Calculated values of the maximum zone-centre phonon frequency without LO shift, mean nearest-neighbour distance and density are given below for 16 crystals of two elements. They were obtained with PET-MAD-S 1.6, using UPET 0.3.1.

```
crystal              max. phonon at Γ, no LO shift (cm⁻¹)  mean nearest-neighbour distance (Å)  density (g/cm³)
Hf2Cu (I4/mmm)                                        160                                 2.82           12.645
SrMg (CsCl type)                                      167                                 3.65            2.481
Nb3Mo5 (C2/m)                                         214                                 2.75            9.522
TiMo (Cmmm)                                           236                                 2.68            7.468
FeSe2 (Pnnm)                                          299                                 2.37            7.155
Al3Te4 (Fd-3m)                                        310                                 2.72            4.962
OsAs2 (Pnnm)                                          320                                 2.46           10.926
HfNi2 (cubic Laves)                                   340                                 2.57           12.170
WSe3 (P4/ncc)                                         343                                 2.35            6.152
Al4Cu3 (C2/m)                                         371                                 2.59            5.192
SiC (rock salt)                                       408                                 2.02            4.057
MoSi2 (I4/mmm)                                        422                                 2.57            6.337
BeCd2 (Amm2)                                          459                                 2.57            6.803
Si7Sn (P3m1)                                          494                                 2.39            3.000
Zn3O4 (Fd-3m)                                         610                                 1.97            5.852
LuB2 (P6/mmm)                                         631                                 2.11            9.869
```

- The highest maximum zone-centre phonon frequency without LO shift in the table is found for LuB2 (631 cm⁻¹), and the lowest maximum zone-centre phonon frequency without LO shift for Hf2Cu (160 cm⁻¹).
- A tendency is seen for the maximum zone-centre phonon frequency without LO shift to decrease as the mean nearest-neighbour distance increases: crystals with a larger mean nearest-neighbour distance mostly show a lower maximum zone-centre phonon frequency without LO shift.
- The tendency does not hold for Al4Cu3 and FeSe2. Here Al4Cu3 has the larger mean nearest-neighbour distance (2.59 Å, against 2.37 Å for FeSe2), but its maximum zone-centre phonon frequency without LO shift, 371 cm⁻¹, is higher than the 299 cm⁻¹ found for FeSe2.
- A similar exception is presented by BeCd2 relative to WSe3. The mean nearest-neighbour distance of BeCd2 is larger (2.57 Å against 2.35 Å), while its maximum zone-centre phonon frequency without LO shift is higher, with 459 cm⁻¹ compared with 343 cm⁻¹.
- A nearly equal mean nearest-neighbour distance is found for FeSe2 (2.37 Å) and Si7Sn (2.39 Å), whereas the maximum zone-centre phonon frequency without LO shift is 299 cm⁻¹ for the former and 494 cm⁻¹ for the latter.